Calculated density of states near the Fermi level and maximum shift of a host atom of point defects in crystals that contain niobium

Below are 9 point defects in crystals that contain niobium with their density of states near the Fermi level and maximum shift of a host atom. The values come from calculations with PBE+D3(BJ), run in VASP.

```
crystal    crystal structure                                                                      defect  DOS within 0.4 eV of the Fermi level (states/eV per atom)  max. shift of a host atom (Å)
NbVSe4                 P-6m2                                                Nb vacancy, cell of 23 atoms                                                      0.538                          0.070
YNbSe4                 P-6m2                                                Nb vacancy, cell of 23 atoms                                                      0.756                          0.108
NbWS4                    R3m                                           S-on-W antisite, cell of 24 atoms                                                      0.517                          0.129
NbWSe3S                 P3m1                                                Nb vacancy, cell of 23 atoms                                                      0.315                          0.143
NbMo3SeS7               P3m1                            S-on-Mo antisite (site 1 of 3), cell of 36 atoms                                                      0.301                          0.168
TaNbPdS6                  Cm                                            S interstitial, cell of 28 atoms                                                      0.199                          0.201
NbW2MoSe8               Pmm2                            Se-on-W antisite (site 2 of 2), cell of 24 atoms                                                      0.474                          0.491
NbWSe2S2               P-6m2                                            W interstitial, cell of 25 atoms                                                      0.378                          0.988
NbMoSe2S2               P3m1  F interstitial, −0.8% biaxial strain in the (0001) plane, cell of 25 atoms                                                      0.211                          1.162
```

- The largest value of the maximum shift of a host atom is 1.162 Å, for the F interstitial in NbMoSe2S2. The smallest is 0.070 Å, for the Nb vacancy in NbVSe4.
- The density of states near the Fermi level and the maximum shift of a host atom tend to move in opposite directions. A higher density of states near the Fermi level mostly goes with a smaller maximum shift of a host atom.
- Compare the Se-on-W antisite in NbW2MoSe8 and the Nb vacancy in NbWSe3S. The Se-on-W antisite in NbW2MoSe8 has a higher density of states near the Fermi level, 0.474 states/eV per atom against 0.315 states/eV per atom. Yet its maximum shift of a host atom is larger, 0.491 Å against 0.143 Å.
- The W interstitial in NbWSe2S2 and the S-on-Mo antisite in NbMo3SeS7 are another exception. The W interstitial in NbWSe2S2 has the higher density of states near the Fermi level (0.378 states/eV per atom against 0.301 states/eV per atom), but its maximum shift of a host atom is larger: 0.988 Å against 0.168 Å.